Computed minimum direct gap, density and lattice parameter a for crystals of space group P3m1

For 7 crystals of space group P3m1, we calculated the minimum direct gap, density and lattice parameter a. The calculations used HISS and were carried out in the unnamed code. The calculations did not produce the mean atomic mass. It follows from the formula of each crystal.

```
crystal      minimum direct gap (eV)  density (g/cm³)   a (Å)  mean atomic mass (u)
Al6SbAs4P                      1.657              3.7  4.0231                 51.19
HfCdN2                         2.952              9.8  3.3025                 79.73
Ga6SbAs4P                      0.746              5.3  4.0037                 72.56
SiC                            4.482              3.3  3.0588                 20.05
ZnCd3S4                        2.822              4.7  4.0520                 66.36
In6SbAs4P                      0.364              5.6  4.3052                 95.11
Al2Ga4Sb3P3                    0.527              4.5  4.0687                 65.92
```

There is a clear tendency here. The lattice parameter a is usually smaller when the minimum direct gap is larger. ZnCd3S4 and Ga6SbAs4P go against this tendency. ZnCd3S4 has the larger minimum direct gap, 2.822 eV against 0.746 eV. Yet its lattice parameter a is larger, 4.0520 Å against 4.0037 Å. The lattice parameter a spans a range from 3.0588 Å for SiC to 4.3052 Å for In6SbAs4P.